Crystals of the WC type: transverse speed of sound, Poisson's ratio, Young's modulus and lattice parameter c

GPAW 26.7.0 calculations at the r2SCAN level gave the transverse speed of sound, Poisson's ratio, Young's modulus and lattice parameter c of the 6 crystals of the WC type listed here.

| crystal | transverse speed of sound (km/s) | Poisson's ratio | Young's modulus (GPa) | c (Å) |
|---|---|---|---|---|
| WC | 4.363 | 0.2013 | 714.6 | 2.833 |
| TaP | 3.434 | 0.2411 | 325.0 | 3.318 |
| WGe | 2.890 | 0.2752 | 285.6 | 3.556 |
| FeCo | 4.026 | 0.2845 | 396.5 | 3.890 |
| AlAg | 2.378 | 0.3370 | 102.9 | 4.438 |
| NbC | 3.479 | 0.3519 | 246.4 | 2.860 |

Crystals with a larger lattice parameter c mostly have a lower transverse speed of sound. FeCo runs against this: its lattice parameter c is larger than that of TaP (3.890 Å against 3.318 Å), but its transverse speed of sound is higher (4.026 km/s against 3.434 km/s).